Listed below are the density, lattice parameter a and maximum zone-centre phonon frequency without LO shift of 12 crystals with the cubic perovskite structure, as calculated using SevenNet-l3i5 and the SevenNet code.

| crystal | density (g/cm³) | a (Å) | max. phonon at Γ, no LO shift (cm⁻¹) |
|---|---|---|---|
| NiBiO3 | 9.522 | 3.80 | 621.87 |
| LaAuO3 | 8.883 | 4.16 | 620.99 |
| SnPbO3 | 8.840 | 4.13 | 624.24 |
| NbPbO3 | 8.287 | 4.12 | 470.93 |
| TiBiO3 | 8.217 | 3.95 | 536.84 |
| LaNbO3 | 6.775 | 4.09 | 663.77 |
| LaAlO3 | 6.417 | 3.81 | 630.32 |
| AlInO3 | 6.140 | 3.72 | 812.94 |
| CsSnF3 | 4.672 | 4.79 | 125.35 |
| RbPbI3 | 4.350 | 6.36 | 69.05 |
| RbSnF3 | 4.074 | 4.74 | 140.38 |
| KSnF3 | 3.419 | 4.71 | 153.99 |

- The maximum zone-centre phonon frequency without LO shift ranges from 69.05 cm⁻¹ for RbPbI3 to 812.94 cm⁻¹ for AlInO3.
- As a rule, though not without exceptions, crystals whose lattice parameter a is larger have a lower maximum zone-centre phonon frequency without LO shift.
- One departure from the trend involves SnPbO3 and TiBiO3: SnPbO3 has the larger lattice parameter a of the two (4.13 Å versus 3.95 Å) but the higher maximum zone-centre phonon frequency without LO shift (624.24 cm⁻¹ versus 536.84 cm⁻¹).
- The 8 crystals that contain oxygen have a mean maximum zone-centre phonon frequency without LO shift of 622.74 cm⁻¹, compared with 122.19 cm⁻¹ for the remainder.